For 9 crystals of space group I-42d, band gaps were computed with VASP 6.6.1 at the LDA level and are collected below. All structures had previously been relaxed at the r2SCAN level. The mean atomic mass is not a calculated result but follows from the formula.

```
crystal  band gap (eV)  mean atomic mass (u)
InCuTe2           0.00                 108.4
InAgSe2           0.00                  95.2
CdGeAs2           0.00                  83.7
SiSnP2            0.00                  52.2
CdSiP2            1.24                  50.6
GaCuS2            0.76                  49.3
ZnSiP2            1.19                  38.9
Ge2SiN4           2.69                  32.8
MgSiP2            1.21                  28.6
```

In general, mean atomic mass falls as band gap rises in this set. This does not hold for CdSiP2 and ZnSiP2: CdSiP2 has the larger band gap (1.24 eV against 1.19 eV), but its mean atomic mass is higher (50.6 u against 38.9 u). Crystals that contain silicon (5 in total) have a mean band gap of 1.27 eV, against 0.19 eV for the others.